## Computed density and mean nearest-neighbour distance for a set of crystals of space group P6/mmm

The following table gives the density and mean nearest-neighbour distance of 11 crystals of space group P6/mmm, as calculated in the unnamed code with r2SCAN+SOC.

| crystal | density (g/cm³) | mean nearest-neighbour distance (Å) |
|---|---|---|
| CaMg2 | 1.698 | 3.226 |
| ThAu2 | 15.303 | 2.907 |
| LaTiAl4 | 4.053 | 2.759 |
| ThIr5 | 18.743 | 2.720 |
| YIr5 | 16.880 | 2.699 |
| ThSi2 | 7.830 | 2.637 |
| In2Ni3Sb | 8.567 | 2.614 |
| In2Ni3Sn | 8.551 | 2.610 |
| ZrP2 | 5.175 | 2.541 |
| ThRu3B2 | 11.419 | 2.357 |
| LaRu3B2 | 9.457 | 2.344 |

- In this table, the density and the mean nearest-neighbour distance show no clear relation to each other.
- Averaged over the 4 crystals that contain thorium, the density is 13.324 g/cm³, compared with 7.769 g/cm³ for the rest.
- Of the crystals in the table, ThIr5 has the highest density, at 18.743 g/cm³, and CaMg2 has the lowest, at 1.698 g/cm³.